Summary of shear modulus and elastic constant C44 in crystals of space group P4mm

Below are 18 crystals of space group P4mm with their shear modulus and elastic constant C44, all computed at the MACE-MPA-0 level using MACE.

```
crystal      shear modulus (GPa)  C44 (GPa)
AlNi2Sb                     13.2       3.48
K2Ca2AsP                    10.1       4.59
CuBiO2                      20.9       8.78
CoBiSO2                     26.1      12.75
CoPt2RuSi8                  15.3      15.13
RbKNb2O6                    21.9      27.68
BaZrAl4Au4                  23.2      28.80
TiAlCoAg                    53.3      68.32
CoPdSiGe                    44.3      69.60
TiCuRuW                     69.1      86.11
MnPdPt2                     63.5      90.91
TaAlCoCu                    79.4      98.25
Al3Ni2Cu                    35.0     100.13
MnFe7Ni5Pt                  86.3     114.83
FeCo2Ni2Pt3                 86.7     118.61
Co2Ni2PdPt3                 90.5     119.79
MnFe7Ni5Ir                  90.1     121.54
Co2Ni2Pt3Ru                102.3     126.17
```

Broadly, a higher elastic constant C44 goes with a higher shear modulus in this set. Compare Al3Ni2Cu and TiCuRuW: Al3Ni2Cu has the higher elastic constant C44, 100.13 GPa against 86.11 GPa, yet its shear modulus of 35.0 GPa is lower than the 69.1 GPa found for TiCuRuW.

Of all entries, Co2Ni2Pt3Ru has the highest elastic constant C44, at 126.17 GPa, and AlNi2Sb the lowest, at 3.48 GPa. Taken as a group, the 3 crystals that contain oxygen have a mean elastic constant C44 of 16.40 GPa, while the others have one of 77.75 GPa. TaAlCoCu and Al3Ni2Cu have nearly the same elastic constant C44 (98.25 GPa and 100.13 GPa) but clearly different shear moduli (79.4 GPa and 35.0 GPa).